Listed here are 14 crystals of space group Cm with their band gaps. These are calculated values, obtained with LDA in FLEUR MaX-R8.1, not measurements. Before these calculations, the structures had been relaxed with another method, PBEsol. The mean atomic mass is not a result of the calculations. It follows directly from the chemical formula.

\begin{tabular}{lrr}
\hline
crystal & mean atomic mass (u) & band gap (eV) \\
\hline
YAl4GaN6 & 29 & 2.75 \\
YAl2GaN4 & 34 & 2.16 \\
Al2GaInN4 & 37 & 1.75 \\
Nb3Si3C5 & 38 & 0.00 \\
Sc3AlIn2N6 & 40 & 0.59 \\
YScGaN3 & 41 & 1.74 \\
ScInN2 & 47 & 0.84 \\
ScAlGaIn3N6 & 48 & 1.01 \\
Al4SbAs3 & 57 & 0.94 \\
WMoSi3Ge & 73 & 0.00 \\
Ba3CdSiGe4 & 94 & 0.00 \\
Sn2Sb2Se5 & 97 & 0.00 \\
NiCu3Pt2 & 107 & 0.00 \\
Ni3Sn2Bi2 & 119 & 0.00 \\
\hline
\end{tabular}

The band gap and the mean atomic mass tend to run in opposite directions here. Where the band gap is larger, the mean atomic mass is mostly lower. One exception is Al4SbAs3. Its band gap is larger than that of Nb3Si3C5 (0.94 eV against 0.00 eV), yet its mean atomic mass is higher (57 u against 38 u). Of the crystals listed, 3 contain yttrium. Their mean band gap is 2.22 eV, while that of the others is 0.47 eV. These results do not tell us whether every crystal here can be made. A few of them exist only on paper.